This table gives the volume per atom, minimum direct gap and maximum zone-centre phonon frequency without LO shift of 13 crystals that contain cadmium. Every value was computed with PBEsol+D3 using SIESTA.

| crystal | structure | volume per atom (Å³) | minimum direct gap (eV) | max. phonon at Γ, no LO shift (cm⁻¹) |
|---|---|---|---|---|
| CaCdF4 | Pmmn | 13.2 | 4.293 | 392.9 |
| MgCdCl4 | P2/m | 22.7 | 3.889 | 326.2 |
| ZnCdF4 | Cmmm | 13.2 | 3.171 | 503.6 |
| Mg2ZnCdO4 | Pm | 12.7 | 1.433 | 592.6 |
| Na3LuCdSe4 | P-43m | 27.3 | 1.324 | 272.4 |
| MgCd3Se2S2 | P3m1 | 25.1 | 1.075 | 367.0 |
| ZnCdSi2As4 | I-4 | 22.4 | 1.000 | 404.4 |
| CdCu2SiSe2S2 | Fmm2 | 20.1 | 0.931 | 481.6 |
| ZnCdTe2 | R3m | 30.6 | 0.903 | 188.5 |
| Cd5TeSe2S2 | I-4m2 | 26.7 | 0.636 | 298.3 |
| Cd4Te3S | Pmm2 | 30.8 | 0.618 | 278.6 |
| Cd4TeSe3 | P-43m | 29.0 | 0.610 | 198.6 |
| Cd2TeSe | Pmn2_1 | 30.3 | 0.520 | 202.2 |

Among all entries, Mg2ZnCdO4 shows the highest maximum zone-centre phonon frequency without LO shift (592.6 cm⁻¹) and ZnCdTe2 the lowest (188.5 cm⁻¹). Across the table, volume per atom mostly falls as maximum zone-centre phonon frequency without LO shift increases, so a higher maximum zone-centre phonon frequency without LO shift tends to mean a smaller volume per atom.

For Cd4Te3S (maximum zone-centre phonon frequency without LO shift 278.6 cm⁻¹, volume per atom 30.8 Å³) and Cd4TeSe3 (maximum zone-centre phonon frequency without LO shift 198.6 cm⁻¹, volume per atom 29.0 Å³), the tendency fails: the higher maximum zone-centre phonon frequency without LO shift belongs to Cd4Te3S, yet its volume per atom is larger. Crystals that contain tellurium, 5 in all, reach a mean maximum zone-centre phonon frequency without LO shift of 233.2 cm⁻¹. The remaining ones come to 417.6 cm⁻¹.